How single layers differ in density of states near the Fermi level and maximum atomic spin moment

None of the values below were measured. The density of states near the Fermi level and maximum atomic spin moment of these 9 single layers were calculated with PBE in Quantum ESPRESSO 7.5. The structures themselves come from an earlier relaxation with PBEsol.

\begin{tabular}{lrr}
\hline
crystal & DOS within 0.2 eV of the Fermi level (states/eV per atom) & max. spin moment of an atom (μB) \\
\hline
IrMoS4 & 0.321 & 0.613 \\
TaCrTe4 & 0.329 & 2.587 \\
TaCrSe4 & 0.364 & 2.394 \\
Fe2AsCl & 0.425 & 2.349 \\
TaCrS4 & 0.464 & 2.312 \\
VTeS & 0.512 & 0.608 \\
HfVS4 & 0.683 & 0.001 \\
HfVSe4 & 0.688 & 0.000 \\
CuBrCl & 1.144 & 0.457 \\
\hline
\end{tabular}

By and large, the higher the density of states near the Fermi level, the smaller the maximum atomic spin moment. Not every pair fits. With a density of states near the Fermi level of 0.364 states/eV per atom, TaCrSe4 is ahead of IrMoS4 at 0.321 states/eV per atom, but its maximum atomic spin moment of 2.394 μB is larger than the 0.613 μB of IrMoS4.